## Computed density of states near the Fermi level, density and lattice parameter a for a set of crystals of space group P3m1 that contain tin

For 11 crystals of space group P3m1 that contain tin, the density of states near the Fermi level, density and lattice parameter a were calculated with LDA. The program used was SIESTA. The table below shows the results. The mean atomic mass in the table is not a result of the calculations. It follows directly from the chemical formula.

| crystal | mean atomic mass (u) | DOS within 0.2 eV of the Fermi level (states/eV per atom) | density (g/cm³) | a (Å) |
|---|---|---|---|---|
| Al2CuSnS5 | 44.1 | 0.31 | 4.15 | 3.53 |
| Si3Ge4Sn | 61.7 | 0.09 | 4.48 | 4.00 |
| NbSnSeS3 | 64.5 | 0.42 | 5.28 | 3.53 |
| Sn2SeS3 | 68.8 | 0.39 | 5.24 | 3.68 |
| SiSn | 73.4 | 0.17 | 4.59 | 4.19 |
| ZrGeSnC | 73.6 | 0.62 | 6.22 | 3.45 |
| Ge5Sn2C | 76.6 | 0.22 | 5.61 | 3.98 |
| Sn3TeSe5 | 97.6 | 0.24 | 6.30 | 3.88 |
| CuAg2Sn | 99.5 | 0.33 | 9.69 | 2.99 |
| Ag2PdSn | 110.2 | 0.31 | 10.47 | 3.03 |
| CdAu3Sn | 164.4 | 0.26 | 13.73 | 4.53 |

Crystals with a higher density of states near the Fermi level mostly have a smaller lattice parameter a. This is a tendency, not a strict rule. The tendency does not hold for NbSnSeS3 and Ag2PdSn. For NbSnSeS3, the density of states near the Fermi level is 0.42 states/eV per atom and the lattice parameter a is 3.53 Å. For Ag2PdSn, they are 0.31 states/eV per atom and 3.03 Å. So NbSnSeS3 has the higher density of states near the Fermi level but the larger lattice parameter a. ZrGeSnC has the highest density of states near the Fermi level, 0.62 states/eV per atom. Si3Ge4Sn has the lowest, 0.09 states/eV per atom.